This table holds density and volume per atom for 8 crystals that contain selenium. The values come from PBEsol calculations run in VASP 6.6.1. The mean atomic mass is fixed by the chemical formula rather than computed.

| crystal | structure | density (g/cm³) | mean atomic mass (u) | volume per atom (Å³) |
|---|---|---|---|---|
| Sn2Pb8Te5Se5 | Cm | 7.996 | 146.4 | 30.4 |
| CdSn2Pb3Te4Se2 | Cmmm | 7.546 | 136.6 | 30.1 |
| Sn2TeSe | P4/nmm | 6.421 | 111.0 | 28.7 |
| GaInTeSe | Fmmm | 6.065 | 97.8 | 26.8 |
| Cu3Te2Se | P-6m2 | 6.368 | 87.5 | 22.8 |
| AuSbSeS | Amm2 | 8.402 | 107.4 | 21.2 |
| Cu3Ag2Se4 | P-43m | 6.339 | 80.3 | 21.0 |
| Cu2HgGeSeS3 | Cm | 5.887 | 71.9 | 20.3 |

No crystal here exceeds the volume per atom of Sn2Pb8Te5Se5, which is 30.4 Å³, and none falls below that of Cu2HgGeSeS3, which is 20.3 Å³. The mean atomic mass and the volume per atom tend to rise together: a higher mean atomic mass usually comes with a larger volume per atom. Compare AuSbSeS with GaInTeSe. With 107.4 u, AuSbSeS has a higher mean atomic mass than GaInTeSe (97.8 u), and still its volume per atom of 21.2 Å³ is smaller than that of GaInTeSe, which is 26.8 Å³. For the 3 crystals that contain tin, the mean volume per atom is 29.7 Å³. For all other crystals it is 22.4 Å³.